### Calculated volume per atom and density for crystals of space group P6_3/mmc

We calculated the volume per atom and density of 10 crystals of space group P6_3/mmc with LDA, using VASP 6.6.1. The results are collected in the table. The mean atomic mass needed no calculation beyond the formula.

| crystal | volume per atom (Å³) | mean atomic mass (u) | density (g/cm³) |
|---|---|---|---|
| MoC | 10.119 | 53.98 | 8.86 |
| Ag | 16.070 | 107.87 | 11.15 |
| TaP | 15.395 | 105.96 | 11.43 |
| BiI | 44.051 | 167.94 | 6.33 |
| WO2 | 11.179 | 71.95 | 10.69 |
| ZnO | 10.961 | 40.69 | 6.16 |
| Hf2S | 18.417 | 129.68 | 11.69 |
| NbP | 18.813 | 61.94 | 5.47 |
| VP | 13.134 | 40.96 | 5.18 |
| NbO2 | 12.120 | 41.63 | 5.70 |

- BiI came out with the largest volume per atom, 44.051 Å³, while MoC had the smallest volume per atom, 10.119 Å³.
- There was a general trend in the table for the volume per atom to be larger when the mean atomic mass was higher.
- Comparing MoC with VP gave an exception. MoC had a higher mean atomic mass, 53.98 u against 40.96 u, and still a volume per atom that was smaller, 10.119 Å³ against 13.134 Å³.
- In the series VP 13.134 Å³, NbP 18.813 Å³, TaP 15.395 Å³, where one element moved down its group, the volume per atom did not change in one direction throughout.